Using MACE with MACE-MPA-0, I obtained Poisson's ratio, elastic constant C33 and transverse speed of sound for 16 crystals that contain vanadium. These are listed in the table.

| crystal | structure | Poisson's ratio | C33 (GPa) | transverse speed of sound (km/s) |
|---|---|---|---|---|
| VCdN2 | R-3m | 0.3795 | 266.2 | 2.511 |
| KVO2 | P4/mmm | 0.2393 | 352.0 | 4.281 |
| ZrHfVN3 | P-3m1 | 0.3043 | 375.5 | 3.513 |
| VO2 | rutile | 0.3214 | 344.7 | 4.381 |
| VMnP2 | P-3m1 | 0.2353 | 333.1 | 4.258 |
| HfV2O6 | P-3m1 | 0.3561 | 324.3 | 3.317 |
| Zr2VN3 | I4/mmm | 0.2991 | 398.7 | 4.056 |
| Sc6VTe2 | P-62m | 0.3024 | 86.3 | 2.425 |
| V3Al3N8 | P-6 | 0.3706 | 259.4 | 3.458 |
| TaV2N3 | P-6m2 | 0.3282 | 483.0 | 3.232 |
| YV2BiO8 | I-4 | 0.3330 | 187.4 | 2.977 |
| V7Cu | I4/mmm | 0.3668 | 210.1 | 2.631 |
| Ta2V2WC5 | R-3m | 0.2895 | 504.7 | 3.829 |
| V13Ni3 | P4/mmm | 0.3690 | 261.5 | 2.897 |
| VCo2Si6 | P-3m1 | 0.3006 | 174.2 | 3.682 |
| NbV4N5 | R-3m | 0.3391 | 381.0 | 3.813 |

- Crystals with a higher transverse speed of sound mostly have a lower Poisson's ratio.
- This does not hold for V3Al3N8 and Sc6VTe2. Although V3Al3N8 has the higher transverse speed of sound (3.458 km/s against 2.425 km/s), its Poisson's ratio of 0.3706 is higher than that of Sc6VTe2, 0.3024.
- Comparing VO2 with Ta2V2WC5 gives another exception. VO2 has the higher transverse speed of sound, 4.381 km/s compared with 3.829 km/s. Its Poisson's ratio, however, is higher, with 0.3214 for VO2 and 0.2895 for Ta2V2WC5.
- The highest transverse speed of sound in the table belongs to VO2 (4.381 km/s), the lowest to Sc6VTe2 (2.425 km/s).
- ZrHfVN3 and V3Al3N8 have nearly the same transverse speed of sound (3.513 km/s and 3.458 km/s), but clearly different Poisson's ratios: 0.3043 and 0.3706.